**Calculated net spin moment per atom and formation energy of crystals that contain phosphorus**

Listed below are the net spin moment per atom and formation energy of 10 crystals that contain phosphorus, as calculated with PBE in VASP. The mean atomic mass is not a result of the calculations. It follows directly from the chemical formula.

| crystal | structure | net moment per atom (μB) | formation energy (eV/atom) | mean atomic mass (u) |
|---|---|---|---|---|
| Mn2Co6As2P | Pmmn | 0.95 | −0.202 | 58.6 |
| FePtP | P-62m | 0.79 | −0.202 | 94.0 |
| Fe3NiP2 | Pmc2_1 | 0.56 | −0.486 | 48.0 |
| Cs2VP2 | Ibam | 0.20 | −0.506 | 75.7 |
| Mn2Ni5P7 | Cmc2_1 | 0.04 | −0.466 | 44.3 |
| NiAuP3 | C2/m | 0.00 | −0.172 | 69.7 |
| V9Ni2P4 | P4/mbm | 0.00 | −0.611 | 46.7 |
| Sr4Li2Mn3P6 | Cmcm | 0.00 | −0.771 | 47.7 |
| CoRh4Pb2P | Pbam | 0.00 | −0.044 | 114.5 |
| Ta4CoP | P4/mcc | 0.00 | −0.474 | 135.6 |

Knowing the net spin moment per atom of a crystal here says little about its formation energy.